### Crystals of space group C2/m that contain oxygen: volume per atom, density and band gap

Listed: volume per atom, density and band gap of 11 crystals of space group C2/m that contain oxygen, computed with PBEsol in VASP 6.6.1.

<table>
<tr><th>crystal</th><th>volume per atom (Å³)</th><th>density (g/cm³)</th><th>band gap (eV)</th></tr>
<tr><td>Ba2LaSbO6</td><td>16.01</td><td>6.55</td><td>4.0</td></tr>
<tr><td>Ca2ScRuO6</td><td>11.82</td><td>4.53</td><td>0.0</td></tr>
<tr><td>BaBiO3</td><td>16.50</td><td>7.93</td><td>0.0</td></tr>
<tr><td>La4B2O5</td><td>14.10</td><td>7.04</td><td>0.0</td></tr>
<tr><td>Sr2AgAuO4</td><td>15.38</td><td>7.34</td><td>1.5</td></tr>
<tr><td>LaTa3O9</td><td>14.04</td><td>7.51</td><td>2.3</td></tr>
<tr><td>Ga2In2SiO8</td><td>12.08</td><td>5.55</td><td>1.7</td></tr>
<tr><td>LiTaO3</td><td>11.94</td><td>6.56</td><td>4.2</td></tr>
<tr><td>In3Au5O4</td><td>19.04</td><td>10.12</td><td>0.0</td></tr>
<tr><td>BaZrAg2O4</td><td>17.84</td><td>5.92</td><td>2.1</td></tr>
<tr><td>ScAlSb2O6</td><td>12.42</td><td>5.50</td><td>1.5</td></tr>
</table>

No consistent trend links the band gap to the volume per atom across these crystals.

Calculated band gaps at the PBEsol level are usually lower than measured ones.